## Computed Poisson's ratio, minimum optical phonon frequency and shear modulus for a set of crystals that contain silicon

The following table reports calculated Poisson's ratio, minimum optical phonon frequency and shear modulus for 8 crystals that contain silicon, obtained with optB88-vdW in VASP.

```
crystal,structure,Poisson's ratio,min. optical phonon at Γ (cm⁻¹),shear modulus (GPa)
SiC,wurtzite,0.16,261.0,188.24
TaNiSi,half-Heusler,0.34,226.5,67.54
NbNiSi,half-Heusler,0.33,248.1,66.82
TiPtSi,half-Heusler,0.32,246.7,65.70
HfPtSi,half-Heusler,0.33,176.5,62.85
ZrPtSi,half-Heusler,0.33,204.1,59.96
SiGe,wurtzite,0.20,67.6,55.83
SiSn,wurtzite,0.23,46.2,36.33
```

- The shear modulus ranges from 36.33 GPa for SiSn to 188.24 GPa for SiC.
- A higher shear modulus is, for most of the crystals, accompanied by a higher minimum optical phonon frequency.
- This trend is not without exceptions. TaNiSi has a higher shear modulus than NbNiSi (67.54 GPa against 66.82 GPa), yet its minimum optical phonon frequency is lower (226.5 cm⁻¹ against 248.1 cm⁻¹).
- The steps down the group in the series TiPtSi 65.70 GPa, ZrPtSi 59.96 GPa, HfPtSi 62.85 GPa do not produce a uniform change in the shear modulus.